### Crystals that contain tin: calculated elastic constant C13, Debye temperature and Young's modulus

The elastic constant C13, Debye temperature and Young's modulus of 12 crystals that contain tin have been calculated with MACE-MPA-0, using MACE 0.3.16. The results are collected in the following table.

```
crystal    structure  C13 (GPa)  elastic Debye temperature (K)  Young's modulus (GPa)
GeSnSeS       P4/mmm      18.46                         255.95                     67
SnPbSeS          R3m      36.56                         188.77                     51
In2Ni3Sn       P-6m2      48.44                         309.68                    125
NiPdSn4       P4/mmm      51.04                         196.24                     59
Cu2ZnSnS4      I-42m      56.34                         291.99                     68
CaSn2PbO6     P4/mmm      84.75                         469.37                    206
InAu6Sn        P-6m2      89.56                          99.36                     27
Ge3Sn3N8        R-3m     104.70                         559.19                    257
InNi6Sn        P-6m2     106.24                         368.45                    167
Hf2SiSnO8      I-4m2     138.11                         395.80                    145
Si4SnC5        I-4m2     145.36                         791.18                    305
Ni6PtSn       P4/mmm     152.02                         394.65                    218
```

Crystals with a higher Young's modulus tend to have a higher Debye temperature as well. This tendency is not followed by InNi6Sn and Hf2SiSnO8. Although InNi6Sn has the higher Young's modulus (167 GPa, compared with 145 GPa for Hf2SiSnO8), its Debye temperature of 368.45 K is lower than the 395.80 K of Hf2SiSnO8.